# Crystals of space group P4/mmm and their calculated volume per atom, density and shear modulus

The following table reports calculated volume per atom, density and shear modulus for 14 crystals of space group P4/mmm. The calculations were made with PBE, and CP2K 2026.2 was used throughout. The mean atomic mass given in the table is determined by the composition alone and does not derive from the calculations.

| crystal | mean atomic mass (u) | volume per atom (Å³) | density (g/cm³) | shear modulus (GPa) |
|---|---|---|---|---|
| NbAlC2 | 36 | 10.5 | 5.7 | 156.39 |
| Li2BrCl | 32 | 19.3 | 2.8 | 19.69 |
| HfTiPb2O6 | 74 | 13.4 | 9.1 | 90.29 |
| ZrTiPb2O6 | 65 | 13.6 | 7.9 | 84.93 |
| NbTeF2 | 65 | 23.1 | 4.6 | 34.32 |
| WSiGe | 95 | 14.6 | 10.8 | 156.36 |
| ZrZn2Al | 62 | 16.9 | 6.1 | 67.39 |
| CoRuSi2 | 54 | 11.8 | 7.6 | 76.88 |
| Y6SnPb | 107 | 29.0 | 6.2 | 23.27 |
| CoNiSi4 | 38 | 13.0 | 4.9 | 73.59 |
| TaRh6W | 123 | 14.6 | 13.9 | 163.12 |
| LaSnPb2 | 168 | 30.4 | 9.2 | 19.31 |
| Hf2CN | 96 | 12.0 | 13.2 | 197.05 |
| Sr2TiPbO6 | 53 | 14.2 | 6.2 | 79.06 |

Taken as a whole, the table shows a smaller volume per atom for crystals whose shear modulus is higher. The tendency does not hold for TaRh6W and CoRuSi2. With a shear modulus of 163.12 GPa, TaRh6W lies above CoRuSi2 at 76.88 GPa, yet the volume per atom of TaRh6W is larger, with 14.6 Å³ against 11.8 Å³.